Here we present minimum optical phonon frequency, elastic constant C12 and elastic constant C13 for 8 crystals of space group I-42m that contain tellurium, all calculated with PET-OMAD-S in UPET.

```
crystal     min. optical phonon at Γ (cm⁻¹)  C12 (GPa)  C13 (GPa)
Mg2AlAuTe4                             23.0         38      37.48
Cu2HgPbTe4                             34.2         41      41.11
NbCu3Te4                               46.1         57      56.03
Cu3SbTe4                               51.4         48      46.94
Cu2HgSiTe4                             31.3         46      46.26
Cs2HgSnTe4                             30.6          8       6.47
ZnCu2GeTe4                             51.0         45      44.86
Ag2HgSiTe4                             21.8         39      38.71
```

Ranked by the elastic constant C12 or by the elastic constant C13, the crystals appear in the same sequence.